**Band gap, surface energy and electron affinity of films that contain tellurium**

Values of band gap, surface energy and electron affinity for 17 films that contain tellurium. They were calculated in the unnamed plane-wave code with PBE.

| crystal | crystal structure | film | band gap (eV) | surface energy (J/m²) | electron affinity (eV) |
|---|---|---|---|---|---|
| Sb4Te3Se3(010) | C2/m | 4.2 Å | 1.52 | 0.108 | 3.611 |
| CdHgTeSe(11-20) | P3m1 | 4.6 Å | 1.72 | 0.095 | 3.813 |
| CdSnTeSe(11-20) | R3m | 6.5 Å | 1.36 | 0.131 | 3.552 |
| B2Te5(100) | I4/m | 12.0 Å | 0.62 | 0.175 | 4.437 |
| Cd2TeSe(11-20) | P3m1 | 4.5 Å | 2.15 | 0.154 | 3.567 |
| Na4MgTe2Cl2(100) | I4/mmm | 5.9 Å | 2.03 | 0.086 | 2.705 |
| ZnCdTe2(11-20) | P3m1 | 4.5 Å | 2.39 | 0.137 | 3.227 |
| CdSnTe3(11-20) | R3m | 4.4 Å | 1.08 | 0.008 | 3.947 |
| Pb6Te2SeS3(100) | C2/m | 19.8 Å | 0.54 | 0.313 | 4.039 |
| MgHgTeSe(11-20) | R3m | 11.2 Å | 1.12 | 0.199 | 4.185 |
| GeSnTeSe(11-20) | R3m | 19.1 Å | 0.52 | 0.262 | 4.120 |
| Cd3TeS2(11-20) | P-3m1 | 8.0 Å | 0.36 | 0.323 | 4.709 |
| Mg5TeSe3S(100) | Imm2 | 8.6 Å | 2.03 | 0.404 | 3.436 |
| Cd2Hg2Te3Se(11-20) | R3m | 9.3 Å | 0.91 | 0.138 | 4.316 |
| CaTiTeO2(11-20) | P3m1 | 7.3 Å | 0.84 | 0.226 | 3.304 |
| MgTe(001) | rock salt | 17.9 Å | 0.57 | 0.220 | 4.363 |
| MgZn2Te3(11-20) | P3m1 | 8.9 Å | 1.94 | 0.243 | 3.483 |

A larger electron affinity mostly goes with a smaller band gap in this table. Compare CdHgTeSe(11-20) with CaTiTeO2(11-20). CdHgTeSe(11-20) has the larger electron affinity (3.813 eV against 3.304 eV), but its band gap is larger (1.72 eV against 0.84 eV). The band gap of ZnCdTe2(11-20) is 2.39 eV, the largest here. The band gap of Cd3TeS2(11-20) is 0.36 eV, the smallest here.